# Results for films with (001) faces: density of states near the Fermi level and net spin moment per atom

For 12 films with (001) faces, the density of states near the Fermi level and net spin moment per atom were calculated in VASP 6.6.1 at the LDA level and are listed in the table. Structure relaxation was done earlier, with PBE.

```
crystal,crystal structure,film,DOS within 0.2 eV of the Fermi level (states/eV per atom),net moment per atom (μB)
Ti3Al2Cu(001),P2/m,20.4 Å,1.2,0.0
Ti3Se2O4(001),–,"9 Å, Se at the surface",0.5,0.1
Ti3Se2S(001),–,"9 Å, S at the surface",1.4,0.1
Ni2Cu3Au(001),–,"13 Å, Ni at the surface",1.0,0.2
Cr3Fe2B5(001),–,"7 Å, Fe at the surface",0.7,0.3
SrMnPbO4(001),–,"12 Å, Pb at the surface",0.2,0.4
FeGe(001),P2_13,9.3 Å,1.1,0.7
FeB(001),Pnma,4.0 Å,0.5,1.0
MnGe(001),P2_13,9.5 Å,0.8,1.0
Co(001),Fd-3m,7.6 Å,1.4,1.7
MnFeO2(001),I4_1/amd,8.9 Å,0.7,2.1
Fe(001),bcc,9.9 Å,1.3,2.4
```

The net spin moment per atom is largest for Fe(001) and smallest for Ti3Al2Cu(001), with values of 2.4 μB and 0.0 μB. We see no clear link between the density of states near the Fermi level and the net spin moment per atom among these crystals. Crystals that contain titanium (3 of them) average 0.1 μB in net spin moment per atom, compared with 1.1 μB for the remaining entries.